### Calculated volume per atom, density and maximum zone-centre phonon frequency without LO shift for crystals of space group P-6m2

The following table gives the volume per atom, density and maximum zone-centre phonon frequency without LO shift for 11 crystals of space group P-6m2. The values are results of MACE-MPA-0 calculations run in MACE.

| crystal | volume per atom (Å³) | density (g/cm³) | max. phonon at Γ, no LO shift (cm⁻¹) |
|---|---|---|---|
| K2NbCuO4 | 16.3 | 3.8 | 795.33 |
| Na2CdSnO4 | 15.4 | 4.6 | 612.84 |
| EuAlGe | 23.6 | 5.9 | 329.73 |
| Nb3SiC2N2 | 11.0 | 6.8 | 621.65 |
| Co7Si4 | 11.4 | 6.9 | 414.41 |
| Nb3CrC2N2 | 10.7 | 7.4 | 628.60 |
| In2Ni3Sn | 17.5 | 8.3 | 216.97 |
| Cd2Bi | 27.7 | 8.7 | 89.26 |
| InCu4Ag | 14.9 | 8.9 | 203.30 |
| Co2NiRu | 11.8 | 9.7 | 234.54 |
| TiCo2Pt2Ge | 14.2 | 12.3 | 239.05 |

Ordering the crystals by maximum zone-centre phonon frequency without LO shift shows that the density mostly runs the other way. Those with a higher maximum zone-centre phonon frequency without LO shift usually have a lower density. The trend does not hold for all pairs. The maximum zone-centre phonon frequency without LO shift of Nb3CrC2N2 is higher than that of EuAlGe (628.60 cm⁻¹ against 329.73 cm⁻¹), but its density is higher (7.4 g/cm³ against 5.9 g/cm³). Of all crystals listed, K2NbCuO4 shows the highest maximum zone-centre phonon frequency without LO shift (795.33 cm⁻¹). At the other end of the range stands Cd2Bi, with 89.26 cm⁻¹.